### Calculated lattice parameter a, density, product of resistivity and mean free path and density of states near the Fermi level for crystals of the CsCl type

The table lists lattice parameter a, density, product of resistivity and mean free path and density of states near the Fermi level for 12 crystals of the CsCl type. All values were calculated with r2SCAN in the unnamed plane-wave code.

```
crystal  a (Å)  density (g/cm³)  resistivity × mean free path (×10⁻¹⁶ Ω m²)  DOS within 0.2 eV of the Fermi level (states/eV per atom)
TiAl     3.172             3.89                                       8.961                                                      0.954
MgPd     3.157             6.90                                       8.056                                                      0.410
AlRh     2.978             8.17                                      17.369                                                      0.237
CoSn     3.136             9.57                                      15.082                                                      0.292
AuSn     3.518            12.04                                       7.689                                                      0.412
BaZn     4.080             4.96                                      13.640                                                      0.740
AlCu     2.956             5.82                                      10.052                                                      0.287
TaW      3.226            18.04                                       6.138                                                      0.707
BePd     2.813             8.61                                       7.811                                                      0.394
ScPt     3.285            11.25                                       7.508                                                      0.533
AlPt     3.066            12.79                                       8.063                                                      0.316
TiNb     3.260             6.75                                       3.997                                                      1.952
```

Lattice parameter a and density of states near the Fermi level tend to go together. Where the lattice parameter a is larger, the density of states near the Fermi level is usually higher too. AuSn and TiAl are one exception. The lattice parameter a of AuSn is larger (3.518 Å against 3.172 Å). But its density of states near the Fermi level is lower (0.412 states/eV per atom against 0.954 states/eV per atom). AlRh versus BePd is likewise an exception. Lattice parameter a: 2.978 Å for AlRh, 2.813 Å for BePd. So AlRh has the larger lattice parameter a. Density of states near the Fermi level: 0.237 states/eV per atom for AlRh, 0.394 states/eV per atom for BePd. So its density of states near the Fermi level is lower.